For 17 crystals that contain aluminium, the densities of states near the Fermi level given below were obtained from rev-vdW-DF2 calculations performed in CP2K 2026.2. The crystal structures had been relaxed beforehand with PBEsol. Mean atomic masses were determined from the formulas and are not computed results.

| crystal | structure | mean atomic mass (u) | DOS within 0.2 eV of the Fermi level (states/eV per atom) |
|---|---|---|---|
| LiAlSi | P4/nmm | 20.67 | 0.147 |
| AlSi | Cmmm | 27.53 | 0.412 |
| ScAl3 | Cu3Au type | 31.48 | 0.311 |
| TiAl | P2/m | 37.42 | 0.698 |
| Al2Cu | I4/mcm | 39.17 | 0.335 |
| TiAl2Cu | P3m1 | 41.34 | 0.733 |
| TiAl2Cu | P4/mmm | 41.34 | 0.538 |
| AlCo | P2_13 | 42.96 | 0.741 |
| Al3Rh | Cu3Au type | 45.96 | 0.314 |
| Li4AlAgPd2 | R-3m | 46.93 | 0.317 |
| Al3Ag | Cu3Au type | 47.20 | 0.330 |
| Al2GaCu2 | P3m1 | 50.16 | 0.320 |
| Nb2AlC | P6_3/mmc | 56.20 | 0.396 |
| TiTaAlC | P-3m1 | 66.95 | 0.268 |
| Ti3Al2W3 | R32 | 93.64 | 1.122 |
| Al4NiPt3 | R3 | 93.98 | 0.187 |
| Ta3Al2W3 | R32 | 143.54 | 0.848 |

Sorting the crystals by density of states near the Fermi level does not produce any clear ordering in mean atomic mass.